## Computed band gap, ionisation energy and electron affinity of films that contain sulfur

The band gap, ionisation energy and electron affinity of 9 films that contain sulfur were calculated with PBE in VASP and are gathered in the table that follows. The crystal structures used here had been relaxed beforehand with r2SCAN.

| crystal | crystal structure | film | band gap (eV) | ionisation energy (eV) | electron affinity (eV) |
|---|---|---|---|---|---|
| Zr2HfS6(11-20) | P-3m1 | 9.4 Å | 0.3 | 5.172 | 4.9 |
| PbSbS2Br(100) | C2/m | 6.8 Å | 0.4 | 5.130 | 4.8 |
| GaCuS2(110) | I-42d | 11.3 Å | 1.4 | 5.333 | 3.9 |
| ZrSO(101) | P4/nmm | 9.3 Å | 1.4 | 5.397 | 4.0 |
| AlCuS2(110) | I-42d | 7.4 Å | 1.8 | 5.481 | 3.6 |
| CdZnS2(11-20) | R3m | 9.9 Å | 1.9 | 5.947 | 4.0 |
| Tl3AsSe2S(010) | Cm | 4.8 Å | 1.9 | 4.499 | 2.6 |
| BaNa2S2(11-20) | P-3m1 | 13.6 Å | 2.5 | 4.375 | 1.9 |
| MgCdSeS(11-20) | P3m1 | 4.2 Å | 2.8 | 6.329 | 3.5 |

Of the crystals in the table, MgCdSeS(11-20) has the largest band gap, at 2.8 eV, and Zr2HfS6(11-20) has the smallest, at 0.3 eV. Sorting the table by band gap shows the electron affinity changing in the opposite direction in most cases, if not in all. Compare CdZnS2(11-20) with GaCuS2(110). The former has the larger band gap, 1.9 eV against 1.4 eV, but its electron affinity is larger, 4.0 eV against 3.9 eV.